**Volume per atom and formation energy across crystals of two elements**

Here we have 11 crystals of two elements, and for each one the volume per atom and formation energy were calculated with LDA, using VASP 6.6.1.

| crystal | volume per atom (Å³) | formation energy (eV/atom) |
|---|---|---|
| Hg2H (CdI2 type) | 16.469 | 0.32 |
| Ge3Sn (Fm-3m) | 20.125 | 0.25 |
| CuIr (WC type) | 12.826 | 0.15 |
| Pd5Mo (P-62m) | 14.227 | -0.09 |
| Mg3Ag5 (C222) | 16.638 | -0.22 |
| ThRu2 (cubic Laves) | 17.772 | -0.27 |
| Pd3Ge (I4/mcm) | 14.259 | -0.47 |
| CeIr3 (R-3m) | 17.290 | -0.54 |
| ThSi2 (I4_1/amd) | 19.790 | -0.66 |
| MgSe (rock salt) | 19.650 | -1.30 |
| ZrO2 (P4_2/nmc) | 10.819 | -3.88 |

In this table the formation energy and the volume per atom don't show any clear relation to each other. Ge3Sn comes out with the largest volume per atom in the table, 20.125 Å³, while ZrO2 has the smallest, 10.819 Å³.